For each of 7 point defects in crystals that contain oxygen, the table gives the gap between filled and empty levels and maximum atomic spin moment as calculated with HSE03 in the unnamed plane-wave code. The geometries were taken from an earlier relaxation with PBE.

```
crystal    crystal structure                                                              defect  gap between filled and empty levels (eV)  max. spin moment of an atom (μB)
Li2TaNbO6                 R3                                        Nb vacancy, cell of 39 atoms                                       0.0                               0.9
ZnAlInO4                 R3m                                        Zn vacancy, cell of 48 atoms                                       0.1                               0.4
AlGaIn2O6              P-6m2                                          Pb-doped, cell of 30 atoms                                       0.3                               0.2
YGaIn2O6                  R3                          In vacancy (site 1 of 2), cell of 39 atoms                                       1.1                               0.6
HfGeO4                I4_1/a                                          Nb-doped, cell of 24 atoms                                       1.6                               0.4
BaTiO3                  Cmm2  N-doped, +2.4% biaxial strain in the (110) plane, cell of 30 atoms                                       2.1                               0.6
SnP2O7                   P-1                                           N-doped, cell of 40 atoms                                       2.8                               0.5
```

Of the crystals listed, the Nb vacancy in Li2TaNbO6 has the largest maximum atomic spin moment (0.9 μB) and Pb-doped AlGaIn2O6 the smallest maximum atomic spin moment (0.2 μB). Within this set of crystals, the maximum atomic spin moment cannot be read off from the gap between filled and empty levels. Taking the 3 crystals that contain indium separately gives a mean maximum atomic spin moment of 0.4 μB, while the remaining crystals average 0.6 μB.